Computed Debye temperature, longitudinal speed of sound and Young's modulus for crystals that contain selenium

All Debye temperature, longitudinal speed of sound and Young's modulus values for the 12 crystals that contain selenium below were calculated in SevenNet at the SevenNet-0 level.

| crystal | structure | elastic Debye temperature (K) | longitudinal speed of sound (km/s) | Young's modulus (GPa) |
|---|---|---|---|---|
| Ni3SeO6 | R3 | 532.1 | 6.5 | 179.7 |
| Ca4Te3Se | Pm-3m | 242.7 | 4.2 | 56.2 |
| ZnSe | wurtzite | 245.9 | 4.2 | 60.1 |
| MgZn2CdSe4 | Cm | 222.0 | 4.0 | 48.3 |
| Zn4TeSe3 | P3m1 | 215.3 | 3.8 | 49.4 |
| PdSeS | P2_13 | 134.6 | 3.7 | 20.7 |
| Sn4TeSeS2 | P2/m | 199.3 | 3.5 | 48.2 |
| CdSe | zinc blende | 168.4 | 3.4 | 35.3 |
| Li2MgSnSe4 | Pc | 187.2 | 3.3 | 27.5 |
| Cd3TeSeS | P3m1 | 160.8 | 3.3 | 32.0 |
| Cd3Pb3Te3Se2S | Cm | 154.6 | 3.0 | 40.0 |
| Hg5Te3Se2 | Cm | 107.7 | 2.5 | 22.4 |

The Debye temperature and the longitudinal speed of sound tend to rise together: where the Debye temperature is higher, the longitudinal speed of sound is mostly higher too. The tendency does not hold for every pair. Li2MgSnSe4 has the higher Debye temperature (187.2 K against 134.6 K for PdSeS), yet its longitudinal speed of sound of 3.3 km/s is lower than that of PdSeS, at 3.7 km/s. The longitudinal speed of sound ranges from 2.5 km/s for Hg5Te3Se2 up to 6.5 km/s for Ni3SeO6.